# Log entry: formation energy, lattice parameter a and density of crystals of space group P4/nmm

The table below lists formation energy, lattice parameter a and density for 14 crystals of space group P4/nmm, all calculated with AM05 in SIESTA 5.4.2.

```
crystal,formation energy (eV/atom),a (Å),density (g/cm³)
LaCuSeO,-2.059,4.038,7.01
SrSnN2,-0.443,4.006,5.75
LaCuSO,-2.149,3.961,6.34
SrTiN2,-1.658,3.869,4.73
KLaTiO4,-3.076,3.836,4.86
SrGeN2,-0.582,3.814,5.52
SrZnNF,-1.734,3.664,5.47
NbSiAs,-0.687,3.481,6.81
MoSiAs,-0.331,3.443,7.25
ZrAg,-0.147,3.435,8.54
AgMo,0.420,3.243,10.41
TiAg,-0.084,3.221,7.88
MgSnO2,-1.688,3.120,5.20
TiCu,-0.141,3.064,6.70
```

In most cases the crystal with the higher formation energy also has the higher density. Compare SrGeN2 with LaCuSeO: formation energy is −0.582 eV/atom and −2.059 eV/atom, density is 5.52 g/cm³ and 7.01 g/cm³. So SrGeN2 has the higher formation energy but the lower density. The 3 crystals that contain lanthanum have a mean formation energy of −2.428 eV/atom. For the others the mean is −0.643 eV/atom.